**A table of maximum gap near the Fermi level and maximum atomic spin moment for point defects in crystals that contain oxygen**

Below are calculated values of the maximum gap near the Fermi level and maximum atomic spin moment for 10 point defects in crystals that contain oxygen, obtained with PBEsol in SIESTA 5.4.2. The crystal structures had been relaxed beforehand with PBE.

```
crystal,crystal structure,defect,max. gap near the Fermi level (eV),max. spin moment of an atom (μB)
SrWO4,I4_1/a,"W vacancy, cell of 23 atoms",1.5,1.53
Y2Hf2O7,Fd-3m,"Bi-doped, cell of 44 atoms",2.3,0.18
BaTiO3,R3m,"Ba vacancy, −1.6% biaxial strain in the (0001) plane, cell of 34 atoms",2.4,0.12
ZrSiO4,I4_1/a,"Nb-doped, cell of 24 atoms",2.7,0.78
Si2GeO6,C2,"Si vacancy, cell of 35 atoms",2.9,0.98
BaZrO3,I4/mcm,"Ba vacancy, cell of 29 atoms",3.0,0.13
Y2O3,Ia-3,"Ti-doped, cell of 40 atoms",3.4,0.84
ZrHfSi2O8,I-4m2,"Si vacancy (site 1 of 2), cell of 35 atoms",3.6,0.80
LaNbO4,I4_1/a,"Ba-doped, cell of 24 atoms",4.0,0.09
KBe2BO3F2,R32,"Be vacancy, cell of 35 atoms",5.6,0.37
```

The Be vacancy in KBe2BO3F2 stands out with the largest maximum gap near the Fermi level, 5.6 eV, whereas the smallest value, 1.5 eV, is found for the W vacancy in SrWO4. Across this set, knowing the maximum atomic spin moment of a crystal says little about its maximum gap near the Fermi level.